Calculated density and maximum atomic spin moment for crystals of space group C2/m

Below, the density and maximum atomic spin moment of 15 crystals of space group C2/m are shown. These values were obtained from PBE calculations in VASP 6.6.1. The mean atomic mass is not a result of the calculations. It follows from the formula.

| crystal | mean atomic mass (u) | density (g/cm³) | max. spin moment of an atom (μB) |
|---|---|---|---|
| V2NiSnO8 | 33.9 | 4.39 | 1.5 |
| Cu2As2O7 | 35.4 | 4.40 | 0.6 |
| Mn4CdO8 | 35.4 | 4.69 | 3.7 |
| Ni2PbAs2H2O10 | 37.4 | 5.37 | 0.8 |
| TaMnO4 | 50.0 | 6.33 | 3.6 |
| Zr2HfVS8 | 55.7 | 4.15 | 1.0 |
| TiCu | 55.7 | 6.14 | 0.5 |
| MnFe2Co2 | 56.9 | 8.10 | 2.9 |
| Fe3Ni2 | 57.0 | 8.26 | 2.6 |
| KNaCo4Se4 | 61.4 | 5.30 | 0.9 |
| CoCu2 | 62.0 | 8.81 | 1.6 |
| Mn2TeS | 67.4 | 5.56 | 4.1 |
| Co3Ru | 69.5 | 9.94 | 1.4 |
| CrW3Mo2N6 | 73.3 | 12.20 | 2.0 |
| Ni3Pt | 92.8 | 12.57 | 0.7 |

When the crystals are compared, a higher density is usually matched by a higher mean atomic mass. Against this tendency, the mean atomic mass of TaMnO4 (50.0 u) is lower than that of KNaCo4Se4 (61.4 u), although TaMnO4 has a higher density (6.33 g/cm³ against 5.30 g/cm³). Why is KNaCo4Se4 less dense than TaMnO4 despite heavier atoms? The volume per atom is 19.2 Å³ for KNaCo4Se4 and 13.1 Å³ for TaMnO4. Density equals the mean atomic mass divided by this volume, so the larger volume of KNaCo4Se4 explains the result.